Here we turn to 7 crystals of four elements. Their longitudinal speed of sound and volume per atom, as calculated with MACE-MPA-0 in MACE, are listed in the table that follows.

| crystal | structure | longitudinal speed of sound (km/s) | volume per atom (Å³) |
|---|---|---|---|
| PdPtSiGe | Pmc2_1 | 4.5 | 15.8 |
| Zn3CdSeS3 | Amm2 | 4.5 | 22.5 |
| Ba2FeBiO6 | Fm-3m | 5.3 | 14.8 |
| Gd2AlGaO6 | R3 | 5.8 | 12.2 |
| Al8In2As5P5 | Cm | 6.1 | 23.0 |
| Ni6IrRuSi8 | Pm | 6.1 | 12.7 |
| Zr2TiNbSi4 | Pm | 7.3 | 16.4 |

Of the crystals in the table, Al8In2As5P5 has the largest volume per atom, 23.0 Å³, and Gd2AlGaO6 the smallest, 12.2 Å³. In this table, the longitudinal speed of sound and the volume per atom show no clear relation to each other.

These calculations do not show whether each crystal here can be made, and a few of them exist only on paper.